# Computed maximum atomic spin moment, change in volume per atom and maximum gap near the Fermi level, point defects in crystals that contain hafnium

Below are maximum atomic spin moment, change in volume per atom and maximum gap near the Fermi level of 9 point defects in crystals that contain hafnium. All values come from r2SCAN calculations run in the unnamed code.

| crystal | crystal structure | defect | max. spin moment of an atom (μB) | change in volume (%) | max. gap near the Fermi level (eV) |
|---|---|---|---|---|---|
| ZrHfSi2O8 | Cm | 25% V | 0.707 | 2.88 | 1.515 |
| HfTi3O8 | Cm | N-doped, cell of 36 atoms | 0.564 | 0.68 | 1.631 |
| Ba3ZrHf2O9 | P4/mmm | Fe-doped, cell of 30 atoms | 3.206 | -2.56 | 0.741 |
| Hf3Ge3N8 | Imm2 | 3.12% C | 0.397 | 0.61 | 0.936 |
| HfTiPb2O6 | I4mm | Cu-doped, cell of 40 atoms | 0.614 | -0.22 | 1.497 |
| La2MgHfO6 | P2_1/c | 8.33% N | 0.693 | 1.08 | 2.906 |
| HfSiN2O | P2_1 | In-doped, cell of 30 atoms | 0.495 | 4.19 | 3.065 |
| HfO2 | P4_2/nmc | 12.5% Co | 3.185 | -1.92 | 2.556 |
| HfSiO4 | I4_1/amd | V-doped, cell of 48 atoms | 0.769 | 1.29 | 2.939 |

The change in volume per atom ranges from -2.56 % for Fe-doped Ba3ZrHf2O9 to 4.19 % for In-doped HfSiN2O. In most cases a larger change in volume per atom comes with a larger maximum gap near the Fermi level. Not every pair follows this. For ZrHfSi2O8 with 25% V the change in volume per atom is 2.88 %, for La2MgHfO6 with 8.33% N it is 1.08 %, yet the maximum gap near the Fermi level of ZrHfSi2O8 with 25% V, at 1.515 eV, is smaller than the 2.906 eV of La2MgHfO6 with 8.33% N.